Crystals that contain tin: maximum zone-centre phonon frequency without LO shift, minimum optical phonon frequency, volume per atom and formation energy

The table lists the calculated maximum zone-centre phonon frequency without LO shift, minimum optical phonon frequency, volume per atom and formation energy of 12 crystals that contain tin, obtained with MACE-MPA-0 in MACE 0.3.16.

| crystal | structure | max. phonon at Γ, no LO shift (cm⁻¹) | min. optical phonon at Γ (cm⁻¹) | volume per atom (Å³) | formation energy (eV/atom) |
|---|---|---|---|---|---|
| ZrHfSnPbO6 | F-43m | 811 | -192.9 | 14.53 | -2.56 |
| Ca2ZrSnO6 | P4/mmm | 790 | -155.0 | 13.94 | -2.72 |
| ZrHfSn2O8 | Pmmm | 740 | 60.5 | 12.85 | -2.69 |
| Ba3MgSn4O12 | Pmm2 | 702 | -76.4 | 14.40 | -2.21 |
| WSnS4 | Imma | 311 | -154.5 | 22.19 | -0.41 |
| ZnSnBiP | Pmm2 | 287 | 17.5 | 28.62 | 0.02 |
| Ge7Sn2Pb3 | P3m1 | 237 | 17.2 | 29.63 | 0.17 |
| VCr2Sn | Ama2 | 234 | -32.4 | 14.85 | 0.18 |
| Ni2AuSn | Heusler | 162 | 115.6 | 14.78 | -0.11 |
| PtSn | NiAs type | 162 | 77.4 | 20.93 | -0.59 |
| AuPdSn8 | C222 | 138 | 27.6 | 25.39 | -0.16 |
| ThPdSn | half-Heusler | 129 | 118.2 | 26.35 | -0.90 |

Crystals with a larger volume per atom generally have a higher formation energy. The tendency does not hold for ThPdSn and VCr2Sn: the volume per atom of ThPdSn is larger (26.35 Å³ against 14.85 Å³), while its formation energy is lower (-0.90 eV/atom against 0.18 eV/atom). The tendency likewise fails for WSnS4 and Ni2AuSn, since WSnS4 combines the larger volume per atom, 22.19 Å³ against 14.78 Å³, with a lower formation energy, -0.41 eV/atom against -0.11 eV/atom. The volume per atom of ZrHfSnPbO6 (14.53 Å³) is close to that of Ni2AuSn (14.78 Å³), while the formation energy is -2.56 eV/atom and -0.11 eV/atom respectively. In the table, negative phonon frequencies denote imaginary frequencies, which indicate that the structure is not stable in this form.